For 12 crystals that contain scandium, the table gives the band gaps obtained from SCAN calculations in VASP 6.6.1. Relaxation of the crystal structures had been done beforehand with PBEsol. The column of mean atomic mass needs no calculation, since it follows from the formula.

```
crystal,structure,mean atomic mass (u),band gap (eV)
ScHfCo4Si4,Cmmm,57.2,0.0
ScAl2InO6,R3,31.0,4.1
ScInCu2O4,P312,43.9,1.5
Sc6AlHgC2,P4/mmm,52.1,0.0
ScTlSeS,P2_1/m,90.1,0.8
YSc2AlN4,Cm,32.7,0.8
ScAl4InN6,Cm,29.3,2.9
KScSn2O6,P4/mmm,41.7,2.1
ScInN2,Pmm2,46.9,1.8
ScAlN2,P-6m2,25.0,2.2
ScZn2Se3F,P-6m2,61.7,1.3
NaScSi2O6,C2/c,22.0,5.7
```

In general, a larger band gap goes with a lower mean atomic mass in this table. With a band gap of 1.8 eV, ScInN2 exceeds YSc2AlN4 (0.8 eV) in this respect, yet the mean atomic mass of ScInN2, 46.9 u, is higher than that of YSc2AlN4, 32.7 u. Another exception is ScAl2InO6 compared with ScAlN2. Although the band gap of ScAl2InO6 is larger (4.1 eV versus 2.2 eV), its mean atomic mass (31.0 u) is higher than that of ScAlN2 (25.0 u). On average, the band gap is 3.4 eV for the 4 crystals that contain oxygen and 1.2 eV for the rest.